For 8 crystals that contain cadmium, minimum direct gap, electronic permittivity and minimum optical phonon frequency were calculated with PBEsol, using VASP 6.6.1. The table gives the results.

```
crystal            structure  minimum direct gap (eV)  electronic relative permittivity  min. optical phonon at Γ (cm⁻¹)
Mg3CdF8                 C2/m                      5.2                               2.2                            72.65
LiCdF3      cubic perovskite                      4.4                               2.3                          -227.80
Ba2CdWO6               Fm-3m                      3.3                               4.9                          -105.98
Zn3CdF8                 C2/m                      3.0                               2.6                            52.60
CdSeO4                Pmn2_1                      2.2                               3.7                            64.68
CdF2                  P3_121                      2.1                               3.1                            50.58
Be4CdSe2S3               R3m                      2.1                               6.0                            46.76
MgCdTe2                I-42d                      1.5                               6.9                            39.03
```

The minimum direct gap ranges from 1.5 eV for MgCdTe2 to 5.2 eV for Mg3CdF8. Crystals with a larger minimum direct gap mostly have a lower electronic permittivity. Ba2CdWO6 and CdF2 go against this. Ba2CdWO6 has the larger minimum direct gap (3.3 eV against 2.1 eV), yet its electronic permittivity is higher: 4.9 against 3.1. Averaged over the 4 crystals that contain fluorine, the minimum direct gap comes to 3.7 eV. Over the others it comes to 2.3 eV.

The table lists imaginary phonon frequencies as negative numbers. Any such value shows that the structure is not stable in this form.